### A comparison of transverse speed of sound, volume per atom and bulk modulus across crystals of space group Pmn2_1

This table summarises the transverse speed of sound, volume per atom and bulk modulus of 13 crystals of space group Pmn2_1. The values are not measured but were calculated with SevenNet-0 in SevenNet 0.13.0.

```
crystal     transverse speed of sound (km/s)  volume per atom (Å³)  bulk modulus (GPa)
NbHN                                   2.988                  9.58              176.95
YTi2AgO6                               2.969                 11.55              140.29
TaIrO4                                 2.267                 11.69              205.92
Mo2SiC                                 2.511                 12.93              207.41
NiRuSi2                                2.784                 13.05              165.13
CoIrSi2                                2.301                 13.13              172.36
HfNF                                   2.457                 13.86              137.16
ScInN2                                 3.005                 15.36              129.01
Ti2Pt2SiGe                             1.399                 15.50              155.74
AlCuSe2                                2.107                 22.40               56.09
Al2SeS                                 2.027                 25.04               18.43
In2AsP                                 2.122                 27.80               49.55
Mg2TeSe                                1.980                 30.43               38.00
```

The volume per atom and the bulk modulus move in opposite directions in most cases, though not in every pair of crystals. One departure concerns CoIrSi2 and YTi2AgO6. With a volume per atom of 13.13 Å³, CoIrSi2 exceeds YTi2AgO6 (11.55 Å³), while its bulk modulus, at 172.36 GPa, is higher than that of YTi2AgO6, at 140.29 GPa. The volume per atom is largest for Mg2TeSe, at 30.43 Å³, and smallest for NbHN, at 9.58 Å³.